The ionisation energy and minimum direct gap of 12 films that contain phosphorus are given in the table. All of them were obtained from calculations with PW91 in SIESTA. For the crystal structures, a relaxation with another method, PBEsol, was done first.

| crystal | crystal structure | film | ionisation energy (eV) | minimum direct gap (eV) |
|---|---|---|---|---|
| Li3PS4(100) | I-42m | 13.9 Å | 5.5 | 2.2 |
| Pb2P2S7(001) | C2 | 14.6 Å | 5.8 | 1.9 |
| Si4PN3O2(110) | – | 9 Å, P at the surface | 5.7 | 1.9 |
| AlInP2(11-20) | R3m | 8.0 Å | 5.5 | 1.7 |
| Al2PN(11-20) | P3m1 | 6.9 Å | 5.2 | 1.6 |
| Ga2In2As3P(010) | Cm | 8.2 Å | 5.0 | 1.3 |
| In2SbP(11-20) | P3m1 | 6.6 Å | 4.9 | 1.1 |
| K4ZnAsP(11-20) | R3m | 5.6 Å | 1.6 | 1.0 |
| B2PN(11-20) | R3m | 8.7 Å | 4.8 | 1.0 |
| AlIn2P3(100) | I-4m2 | 6.1 Å | 5.2 | 0.8 |
| AlGa2AsP2(11-20) | P3m1 | 5.9 Å | 5.3 | 0.5 |
| AlGa2P2N(100) | Imm2 | 5.4 Å | 4.9 | 0.4 |

Of the crystals in the table, Pb2P2S7(001) has the highest ionisation energy (5.8 eV) and K4ZnAsP(11-20) the lowest ionisation energy (1.6 eV). As a rough guide, the crystals whose ionisation energy is higher are mostly also the ones whose minimum direct gap is larger. The tendency does not hold for AlGa2AsP2(11-20) and In2SbP(11-20). Although AlGa2AsP2(11-20) has a higher ionisation energy (5.3 eV against 4.9 eV), its minimum direct gap (0.5 eV) is smaller than that of In2SbP(11-20) (1.1 eV). With an ionisation energy of 5.2 eV, Al2PN(11-20) is very close to AlGa2AsP2(11-20) at 5.3 eV. Even so, the minimum direct gap of Al2PN(11-20) is 1.6 eV, clearly apart from the 0.5 eV of AlGa2AsP2(11-20).